### Mean nearest-neighbour distance, basal-plane Drude plasma energy and formation energy for crystals that contain tantalum

The table gives mean nearest-neighbour distance, basal-plane Drude plasma energy and formation energy for 9 crystals that contain tantalum, calculated with r2SCAN in VASP. The column of mean atomic mass needs no calculation, only the formula.

```
crystal            mean atomic mass (u)  mean nearest-neighbour distance (Å)  basal-plane Drude plasma energy (eV)  formation energy (eV/atom)
TaN (P-62m)                        97.5                                2.085                                  3.25                       -1.37
HfTaSi (P4/nmm)                   129.2                                2.716                                  4.96                       -0.69
TaGe (P6_3/mmc)                   126.8                                2.544                                  4.13                        0.32
HfTaCu2 (P-6m2)                   121.6                                2.793                                  4.72                        0.31
TaAs (P-62m)                      127.9                                2.522                                  2.51                       -0.02
TiTa2Ru3 (P4/mmm)                 118.8                                2.698                                  5.32                       -0.51
Ta2CuRu (P4mm)                    131.6                                2.655                                  4.12                       -0.14
TaWMoC2 (R3m)                      97.0                                2.143                                  4.42                       -0.16
TiTaRu2 (P4/mmm)                  107.7                                2.683                                  4.45                       -0.61
```

The tendency is for the basal-plane Drude plasma energy to be higher in crystals whose mean nearest-neighbour distance is larger. HfTaCu2 and TiTa2Ru3 are an exception. The mean nearest-neighbour distance of HfTaCu2, 2.793 Å, exceeds that of TiTa2Ru3, 2.698 Å, yet the basal-plane Drude plasma energy of HfTaCu2 is lower: 4.72 eV against 5.32 eV. TaGe (2.544 Å) and TaAs (2.522 Å) are close in mean nearest-neighbour distance, yet their basal-plane Drude plasma energy values, 4.13 eV and 2.51 eV, differ clearly. The basal-plane Drude plasma energy ranges from 2.51 eV for TaAs to 5.32 eV for TiTa2Ru3.